The table below lists the Young's modulus and formation energy of 12 crystals of space group P-3m1. I calculated all values with SevenNet-0 in SevenNet.

```
crystal     Young's modulus (GPa)  formation energy (eV/atom)
AlGaCu2Se4                     48                       -0.35
IrRu6                          81                        0.02
Mn3Co2Ni                       86                       -0.02
Ti4Ga2CN                      164                       -1.05
Y2O3                          103                       -3.52
Zr2NbCN2                      270                       -1.21
AlGa2F9                       149                       -2.87
Zr2MoN3                       112                       -1.16
BeAl2Ni3                       91                       -0.59
Sn3TeSe2                       49                       -0.40
Ba3Ti2TaO9                    201                       -3.10
Nb4BTe2C                      140                       -0.55
```

Of all entries, IrRu6 has the highest formation energy, at 0.02 eV/atom, and Y2O3 the lowest, at -3.52 eV/atom. On the whole, Young's modulus falls as formation energy rises in this table, though not in every case.

There are exceptions, such as Ti4Ga2CN and Y2O3: Ti4Ga2CN has the higher formation energy (-1.05 eV/atom against -3.52 eV/atom), yet its Young's modulus is higher (164 GPa against 103 GPa). The same happens with IrRu6 and AlGaCu2Se4. Although the formation energy of IrRu6 is higher than that of AlGaCu2Se4 (0.02 eV/atom and -0.35 eV/atom), the Young's modulus of IrRu6 is higher: 81 GPa compared with 48 GPa.